For 7 crystals of space group P3m1 that contain sulfur, the effective electron masses were computed with r2SCAN. The program used was VASP. The table summarises the results. It should be mentioned that the crystal structures were taken from an earlier relaxation with PBE. The mean atomic mass given in the table is not a result of the calculations. It follows directly from the chemical formula.

```
crystal     electron mass (mₑ)  mean atomic mass (u)
Al2CS                     0.40                 24.51
MgZnSeS                   0.21                 50.18
Mg3Cd3SeS5                0.24                 54.12
MgCdSeS                   0.19                 61.94
ZnCdSeS                   0.14                 72.21
MgCd5Se3S3                0.14                 76.62
Pb3TeSeS                  0.16                143.37
```

The 4 crystals that contain cadmium have a mean effective electron mass of 0.18 mₑ, while the others have a mean of 0.26 mₑ. Broadly speaking, the effective electron mass decreases as the mean atomic mass increases in this set, so that a higher mean atomic mass generally means a smaller effective electron mass. The tendency does not hold for every pair. Compare Pb3TeSeS and ZnCdSeS: Pb3TeSeS has the higher mean atomic mass (143.37 u against 72.21 u), while its effective electron mass is larger (0.16 mₑ against 0.14 mₑ).